Results for point defects in crystals that contain selenium: maximum gap near the Fermi level and distance to the site's neighbours

Calculations with r2SCAN+rVV10 in VASP 6.6.1 yield the maximum gap near the Fermi level and distance to the site's neighbours of 12 point defects in crystals that contain selenium, which the table collects.

| crystal | crystal structure | defect | max. gap near the Fermi level (eV) | mean distance to neighbours (Å) |
|---|---|---|---|---|
| Ge4TeSe2S | Pm | I-doped, cell of 32 atoms | 0.4 | 3.025 |
| ZrSe2 | CdI2 type | La-doped, cell of 27 atoms | 0.7 | 2.925 |
| GeSnSeS | Pm | 12.5% Bi | 0.8 | 2.804 |
| HfSe2 | CdI2 type | 25% Te | 1.2 | 2.759 |
| GaSe | R3m | 12.5% Br, −1.5% biaxial strain in the (0001) plane | 0.8 | 2.722 |
| GeBi2Se4 | R3m | Sb-doped, cell of 28 atoms | 0.4 | 2.717 |
| ZrHfSe4 | P-3m1 | Cl-doped, cell of 36 atoms | 0.3 | 2.711 |
| ZrHf2Se4S2 | P3m1 | Sc-doped, cell of 36 atoms | 0.5 | 2.634 |
| Mo2TeSe2S | P3m1 | 12.5% Cl | 0.4 | 2.538 |
| WMoSe2S2 | P3m1 | Ta-doped, cell of 24 atoms | 0.5 | 2.498 |
| W4TeSe3S4 | Pm | 12.5% Cr | 0.6 | 2.403 |
| HfSeS | Cm | 11.1% N | 1.1 | 2.040 |

The distance to the site's neighbours ranges from 2.040 Å for HfSeS with 11.1% N to 3.025 Å for I-doped Ge4TeSe2S. No tendency connects the distance to the site's neighbours with the maximum gap near the Fermi level among these crystals.

Although the distance to the site's neighbours of HfSe2 with 25% Te (2.759 Å) is close to that of GaSe with 12.5% Br (2.722 Å), their maximum gaps near the Fermi level differ clearly, at 1.2 eV and 0.8 eV. A mean distance to the site's neighbours of 2.849 Å is found for the 3 crystals that contain germanium, compared with 2.581 Å for the rest.